**The bulk modulus and band gap of crystals that contain oxygen**

Each of the 9 crystals that contain oxygen in this table comes with its bulk modulus and band gap, as calculated with rVV10 in the unnamed plane-wave code.

| crystal | structure | bulk modulus (GPa) | band gap (eV) |
|---|---|---|---|
| TeCO | R3m | 9.0 | 2.416 |
| PH13C16O2 | P-1 | 15.0 | 1.134 |
| TeH2C10O2F4 | P-1 | 15.7 | 2.268 |
| PdSe2O5 | C2/c | 28.4 | 0.822 |
| CuSnO2 | P4mm | 40.9 | 0.000 |
| NiCuH4O4 | P-1 | 56.4 | 0.300 |
| TiSnPb2O6 | P4mm | 74.5 | 1.140 |
| Pt4Se3SO4 | P3m1 | 84.2 | 0.169 |
| PtTeO | P3m1 | 98.1 | 0.000 |

The band gap barely differs between PH13C16O2 (1.134 eV) and TiSnPb2O6 (1.140 eV), but the bulk modulus clearly does, at 15.0 GPa and 74.5 GPa. Here band gap and bulk modulus pull in opposite directions. Where the band gap is larger, the bulk modulus is usually lower. Compare TiSnPb2O6 with PdSe2O5. TiSnPb2O6 has a larger band gap, 1.140 eV against 0.822 eV, and still its bulk modulus, at 74.5 GPa, is higher than that of PdSe2O5, at 28.4 GPa. The 3 crystals that contain carbon have a mean band gap of 1.939 eV, compared with 0.405 eV for the rest.